For 11 crystals that contain hafnium I computed formation energy, mean nearest-neighbour distance and density of states near the Fermi level at the PBE level in GPAW. The table gives the values.

```
crystal             formation energy (eV/atom)  mean nearest-neighbour distance (Å)  DOS within 0.2 eV of the Fermi level (states/eV per atom)
Hf4Mo2BN (P-3m1)                         -0.32                                2.466                                                      0.949
HfPd5 (F-43m)                            -0.40                                2.744                                                      0.711
HfTiSi2Ge2 (F222)                        -0.44                                2.644                                                      0.349
ZrHf3Si4 (Pmm2)                          -0.48                                2.720                                                      0.451
Hf2SiC (Pmmn)                            -0.65                                2.354                                                      0.266
HfTiC2 (Pmmn)                            -0.88                                2.217                                                      0.148
HfNbN2 (P3m1)                            -0.95                                2.057                                                      0.698
ZrHfC2 (P4/nmm)                          -0.96                                2.330                                                      0.145
HfTiTaN3 (P3m1)                          -1.41                                2.191                                                      0.392
ZrHfS3O (Amm2)                           -1.90                                2.328                                                      0.042
HfNbPb2O6 (P4/mmm)                       -2.21                                2.219                                                      0.390
```

- Of all the crystals, HfPd5 has the largest mean nearest-neighbour distance, at 2.744 Å, and HfNbN2 has the smallest, at 2.057 Å.
- On the whole, a larger mean nearest-neighbour distance goes with a higher formation energy in this table.
- An exception is ZrHfS3O: its mean nearest-neighbour distance (2.328 Å) is larger than that of HfNbN2 (2.057 Å), yet its formation energy (-1.90 eV/atom) is lower than that of HfNbN2 (-0.95 eV/atom).
- I obtain almost equal mean nearest-neighbour distances for Hf2SiC and ZrHfS3O, 2.354 Å and 2.328 Å, yet a formation energy of -0.65 eV/atom for Hf2SiC and -1.90 eV/atom for ZrHfS3O.

Some of these crystals exist only on paper, and calculations like these do not show whether they can all be made.